## Values of density, elastic constant C44 and Young's modulus across crystals of space group P3m1 that contain tellurium

The table lists the density, elastic constant C44 and Young's modulus of 10 crystals of space group P3m1 that contain tellurium, calculated with PET-OMat-S in UPET.

| crystal | density (g/cm³) | C44 (GPa) | Young's modulus (GPa) |
|---|---|---|---|
| Mg4Cd4Te7Se | 4.6 | 11.11 | 34.3 |
| GeSn2Te2Se | 5.9 | 19.07 | 40.7 |
| Cd3TeS2 | 5.0 | 10.60 | 38.2 |
| Zn3TeS2 | 4.6 | 22.26 | 69.4 |
| MnPb2TeSe2 | 7.4 | 25.88 | 49.6 |
| ZnCd2Hg3Te6 | 6.5 | 12.82 | 38.2 |
| Hg3TeS2 | 7.3 | 9.91 | 33.8 |
| MgZn2Hg3Te6 | 6.2 | 12.58 | 38.9 |
| Mg2Cd2HgTe5 | 5.2 | 10.83 | 33.4 |
| MnNiTeSe | 7.1 | 19.47 | 51.1 |

- Crystals with a higher elastic constant C44 tend to have a higher Young's modulus as well.
- Compared with Cd3TeS2, Mg4Cd4Te7Se has a higher elastic constant C44, 11.11 GPa against 10.60 GPa, and nevertheless a lower Young's modulus, 34.3 GPa against 38.2 GPa.
- MnPb2TeSe2 has the highest elastic constant C44 in the table at 25.88 GPa, while Hg3TeS2 has the lowest at 9.91 GPa.